9 crystals that contain gallium were calculated with LDA in SIESTA. The table gives their minimum direct gap and effective electron mass. The calculations used structures previously relaxed with r2SCAN. Mean atomic mass needs no calculation. The formula fixes it.

\begin{tabular}{lrrrr}
\hline
crystal & structure & minimum direct gap (eV) & mean atomic mass (u) & electron mass (mₑ) \\
\hline
Ga6As5P & P3m1 & 0.525 & 69 & 0.04 \\
GaIn4P5 & Imm2 & 0.634 & 68 & 0.05 \\
AlGa6As5P2 & R3m & 0.746 & 63 & 0.06 \\
AlGa4In3P8 & Pm & 0.958 & 56 & 0.11 \\
Al3Ga2As5 & R3m & 0.964 & 60 & 0.07 \\
Al3GaInP5 & R3m & 1.274 & 42 & 0.35 \\
GaInTeS2 & Imm2 & 1.698 & 75 & 0.23 \\
SrGa2Se4 & Cccm & 1.948 & 78 & 0.33 \\
Ga4Br7 & R-3m & 1.988 & 76 & 0.51 \\
\hline
\end{tabular}

Where the minimum direct gap is larger, the effective electron mass is usually larger too. Counterexample: Al3Ga2As5, minimum direct gap 0.964 eV, effective electron mass 0.07 mₑ, against AlGa4In3P8, minimum direct gap 0.958 eV, effective electron mass 0.11 mₑ. The minimum direct gap is larger for Al3Ga2As5, the effective electron mass smaller.